### Band gap and lattice parameter a across a set of crystals of space group P6_3/mmc that contain copper

For this report, 10 crystals of space group P6_3/mmc that contain copper were studied. Their band gap and lattice parameter a, as calculated with PBE in the unnamed code, are shown in the table. Unlike the other columns, the mean atomic mass was not calculated in the runs but simply worked out from the formula.

```
crystal  mean atomic mass (u)  band gap (eV)  a (Å)
BaCu                   100.44          0.000  4.470
Cu3Pt2                 116.16          0.000  3.843
InCuSe2                 84.08          0.000  4.143
InCuO2                  52.59          0.232  3.360
LiCuS                   34.18          0.765  3.878
CuInS2                  60.62          0.776  3.938
GaCuO2                  41.32          0.779  3.017
AlCuO2                  30.63          1.821  2.882
CuScO2                  35.12          2.362  3.244
YCuO2                   46.11          2.664  3.556
```

The series AlCuO2 1.821 eV, GaCuO2 0.779 eV, InCuO2 0.232 eV changes only one element, which moves down a group of the periodic table. The band gap decreases at each step. In most cases, a crystal with a larger band gap has a lower mean atomic mass. YCuO2 and LiCuS go against this tendency. YCuO2 has the larger band gap of the two (2.664 eV against 0.765 eV), but its mean atomic mass (46.11 u) is higher than that of LiCuS (34.18 u). A mean band gap of 1.572 eV is found for the 5 crystals that contain oxygen, while the other crystals have a mean of 0.308 eV.